This table summarizes calculated values of density of states near the Fermi level, mean nearest-neighbour distance, band gap and density for 11 crystals of space group I4/mmm that contain fluorine. Each value comes from PBEsol, as implemented in Quantum ESPRESSO.

\begin{tabular}{lrrrr}
\hline
crystal & DOS within 0.2 eV of the Fermi level (states/eV per atom) & mean nearest-neighbour distance (Å) & band gap (eV) & density (g/cm³) \\
\hline
Au5Br4F & 0.3 & 2.514 & 0.00 & 9.895 \\
Sr2Ti2Bi2OF2 & 0.4 & 2.421 & 0.00 & 6.924 \\
Cu5Br4F & 0.1 & 2.347 & 0.00 & 6.117 \\
Cs2AuF4 & 0.3 & 2.388 & 0.00 & 5.900 \\
Ba2Ni2S2OF2 & 0.6 & 2.364 & 0.00 & 5.800 \\
Ba2Co2S2OF2 & 0.5 & 2.381 & 0.00 & 5.618 \\
Sr2Ti2Sb2OF2 & 0.4 & 2.402 & 0.00 & 5.491 \\
Ba2Fe2S2OF2 & 0.4 & 2.401 & 0.00 & 5.375 \\
Sr2Ti2As2OF2 & 0.4 & 2.351 & 0.00 & 5.092 \\
Sr2Fe2S2OF2 & 0.5 & 2.310 & 0.00 & 4.852 \\
Sr2Ti2P2OF2 & 0.4 & 2.325 & 0.00 & 4.315 \\
\hline
\end{tabular}

A larger mean nearest-neighbour distance generally goes along with a higher density in this set. An example of an exception is provided by Ba2Fe2S2OF2 and Cu5Br4F. The mean nearest-neighbour distance is larger for Ba2Fe2S2OF2 (2.401 Å) than for Cu5Br4F (2.347 Å), but the density is lower for Ba2Fe2S2OF2, at 5.375 g/cm³ against 6.117 g/cm³.